### Crystals of space group Pmm2: longitudinal speed of sound and minimum optical phonon frequency

For 9 crystals of space group Pmm2, we calculate the longitudinal speed of sound and minimum optical phonon frequency with PET-OMat-S, running the calculations in UPET, and collect the results in the table below.

```json
[
  {"crystal": "NiPtW2", "longitudinal speed of sound (km/s)": 4.7, "min. optical phonon at Γ (cm⁻¹)": 73.22},
  {"crystal": "FeCoNiPt", "longitudinal speed of sound (km/s)": 4.7, "min. optical phonon at Γ (cm⁻¹)": 112.15},
  {"crystal": "Ni3Pd3Sn2", "longitudinal speed of sound (km/s)": 4.5, "min. optical phonon at Γ (cm⁻¹)": 85.27},
  {"crystal": "TaWMo2P4", "longitudinal speed of sound (km/s)": 6.4, "min. optical phonon at Γ (cm⁻¹)": 72.94},
  {"crystal": "NbMoN2", "longitudinal speed of sound (km/s)": 8.3, "min. optical phonon at Γ (cm⁻¹)": 189.21},
  {"crystal": "Ti3MoSi4", "longitudinal speed of sound (km/s)": 6.9, "min. optical phonon at Γ (cm⁻¹)": 119.40},
  {"crystal": "Co2NiAg", "longitudinal speed of sound (km/s)": 4.8, "min. optical phonon at Γ (cm⁻¹)": 97.12},
  {"crystal": "GaIn3Sb2As2", "longitudinal speed of sound (km/s)": 3.7, "min. optical phonon at Γ (cm⁻¹)": 37.96},
  {"crystal": "TaMoCN", "longitudinal speed of sound (km/s)": 7.4, "min. optical phonon at Γ (cm⁻¹)": 199.58}
]
```

Where the minimum optical phonon frequency is higher, the longitudinal speed of sound tends to be higher too. With a minimum optical phonon frequency of 112.15 cm⁻¹, FeCoNiPt outranks TaWMo2P4 at 72.94 cm⁻¹. Its longitudinal speed of sound, however, comes out lower: 4.7 km/s for FeCoNiPt against 6.4 km/s for TaWMo2P4. Whether every one of these crystals can be made is a question such calculations leave open. Some exist only on paper.